This brief collects calculated values of volume per atom and density for 10 crystals that contain tantalum. All calculations were done with PBE in VASP.

\begin{tabular}{lrrr}
\hline
crystal & structure & volume per atom (Å³) & density (g/cm³) \\
\hline
Ti2Ta3N5 & P-6m2 & 10.53 & 11.2 \\
TaCuSe3 & P4mm & 22.48 & 7.1 \\
TaNbO & Pmmm & 13.73 & 11.7 \\
Ti2TaSi3 & P4/mmm & 27.01 & 3.7 \\
Ta2Ru & cubic Laves & 17.63 & 14.5 \\
Ta4Mo & P4/mmm & 31.11 & 8.8 \\
TaWSi4 & F-43m & 13.60 & 9.7 \\
TaAgS2 & P6/mmm & 24.14 & 6.1 \\
TaSi2 & Pn-3m & 30.04 & 4.4 \\
Ta3Si2 & P-3m1 & 17.87 & 11.1 \\
\hline
\end{tabular}

On the whole, the density and the volume per atom move in opposite directions: a higher density mostly goes with a smaller volume per atom. One exception is Ta2Ru. Its density of 14.5 g/cm³ is higher than the 11.2 g/cm³ of Ti2Ta3N5, but its volume per atom, 17.63 Å³, is larger than that of Ti2Ta3N5, 10.53 Å³. Ta2Ru takes up more volume per atom than Ti2Ta3N5, yet it is denser. This is explained by its mean atomic mass of 154.32 u, compared with 70.86 u, as density is mass over volume per atom.